**Crystals of space group P-6m2: calculated density of states near the Fermi level and formation energy**

This screening covered 13 crystals of space group P-6m2. Their density of states near the Fermi level and formation energy were computed with optB88-vdW in CP2K and are collected in the table.

| crystal | DOS within 0.2 eV of the Fermi level (states/eV per atom) | formation energy (eV/atom) |
|---|---|---|
| Sc2AlAs3 | 0.2 | -0.94 |
| TiWTe2S2 | 0.6 | -0.66 |
| Al6CuIr | 0.3 | -0.29 |
| TaReS4 | 0.7 | -0.94 |
| TaWAs2Cl2 | 0.6 | -0.13 |
| TaWSe4 | 0.4 | -0.68 |
| Ti4ZnPbN2 | 0.6 | -1.07 |
| ZnSiN2 | 0.4 | 0.36 |
| TaWCN | 0.2 | -0.73 |
| InPbAsI2 | 0.1 | -0.45 |
| Na6GeTe | 0.2 | -0.40 |
| Sc2AlBi3 | 0.4 | -0.33 |
| Sc2AlSb3 | 0.3 | -0.56 |

Knowing the formation energy of a crystal in this set tells us little about its density of states near the Fermi level. Down the group, the formation energy rises at each step: Sc2AlAs3 -0.94 eV/atom, Sc2AlSb3 -0.56 eV/atom, Sc2AlBi3 -0.33 eV/atom.